**Table of electron affinity, ionisation energy and surface energy for films with (110) faces**

Below are the electron affinity, ionisation energy and surface energy of 8 films with (110) faces. The calculations used r2SCAN as implemented in GPAW.

<table>
<tr><th>crystal</th><th>crystal structure</th><th>film</th><th>electron affinity (eV)</th><th>ionisation energy (eV)</th><th>surface energy (J/m²)</th></tr>
<tr><td>InCuSe2(110)</td><td>I-42d</td><td>4.1 Å</td><td>3.835</td><td>5.543</td><td>0.361</td></tr>
<tr><td>CdSe(110)</td><td>zinc blende</td><td>10.8 Å</td><td>4.317</td><td>5.939</td><td>0.370</td></tr>
<tr><td>InSb(110)</td><td>zinc blende</td><td>13.8 Å</td><td>3.953</td><td>4.748</td><td>0.449</td></tr>
<tr><td>SiGeO4(110)</td><td>C222_1</td><td>5.0 Å</td><td>3.665</td><td>8.777</td><td>0.693</td></tr>
<tr><td>ZrCoBi(110)</td><td>half-Heusler</td><td>6.6 Å</td><td>3.939</td><td>4.016</td><td>1.614</td></tr>
<tr><td>ZrHfO4(110)</td><td>I4_1/a</td><td>5.4 Å</td><td>2.259</td><td>5.590</td><td>1.876</td></tr>
<tr><td>SiO2(110)</td><td>I-42d</td><td>8.8 Å</td><td>4.041</td><td>8.438</td><td>2.148</td></tr>
<tr><td>AlN(110)</td><td>rock salt</td><td>4.3 Å</td><td>4.370</td><td>4.445</td><td>3.821</td></tr>
</table>

Knowing the electron affinity of a crystal in this table tells little about its surface energy. Of all entries, AlN(110) has the largest electron affinity (4.370 eV) and ZrHfO4(110) the smallest electron affinity (2.259 eV). The 3 crystals that contain oxygen have a mean electron affinity of 3.322 eV, the others a mean of 4.083 eV.